Crystals of space group I-4m2, calculated mean nearest-neighbour distance and formation energy

The table below lists the mean nearest-neighbour distance and formation energy of 9 crystals of space group I-4m2, calculated with PBEsol in VASP.

| crystal | mean nearest-neighbour distance (Å) | formation energy (eV/atom) |
|---|---|---|
| Al2In2BN5 | 1.91 | -0.561 |
| Sr4MgTi3O10 | 2.09 | -2.888 |
| Hg3SeS2 | 2.57 | -0.179 |
| AlCoNiRh | 2.54 | -0.347 |
| TaAl2Cu | 2.64 | -0.096 |
| Hf2Ti2CN | 2.15 | -1.019 |
| ScGeSbS4 | 2.59 | -0.792 |
| B3SbN2 | 1.75 | -0.037 |
| CoNi2Pd3Si3 | 2.38 | -0.175 |

Of the crystals in the table, B3SbN2 had the highest formation energy (-0.037 eV/atom) and Sr4MgTi3O10 the lowest formation energy (-2.888 eV/atom). In this table, the mean nearest-neighbour distance and the formation energy showed no clear relation to each other.